Below are minimum direct gaps of 15 crystals that contain selenium. We calculated them with SIESTA at the optB88-vdW level. Before these calculations, all structures had been relaxed with r2SCAN+D3(BJ). The mean atomic mass is not a calculated result. It follows from the formula.

```
crystal     structure  minimum direct gap (eV)  mean atomic mass (u)
Se3Cl2         P2_1/c                     1.56                    62
MoSe2             R3m                     1.47                    85
WMoSe3S            Cm                     1.43                    91
MoSe2        P6_3/mmc                     1.41                    85
W2SeS3           Imm2                     1.39                    90
Mo2SeS3          Imm2                     1.25                    61
Ga8Se5S3           Cm                     1.21                    66
Nb2SeS3Br4         Cm                     1.20                    68
Bi2Se3           Pnma                     1.07                   131
WMoSe3S          P3m1                     1.03                    91
Sn2Se3S            Pc                     0.90                    84
In3Se2S            Cm                     0.51                    89
ScAsTeSe2         R3m                     0.41                    81
TiSnSe2S2        P3m1                     0.33                    65
BiSbTe2Se        P2/m                     0.19                   133
```

The minimum direct gap ranges from 0.19 eV for BiSbTe2Se to 1.56 eV for Se3Cl2. Knowing the mean atomic mass tells little about the minimum direct gap here. The mean atomic mass of MoSe2 (R3m) (85 u) is close to that of Sn2Se3S (84 u). The minimum direct gap, however, is 1.47 eV for MoSe2 (R3m) and 0.90 eV for Sn2Se3S.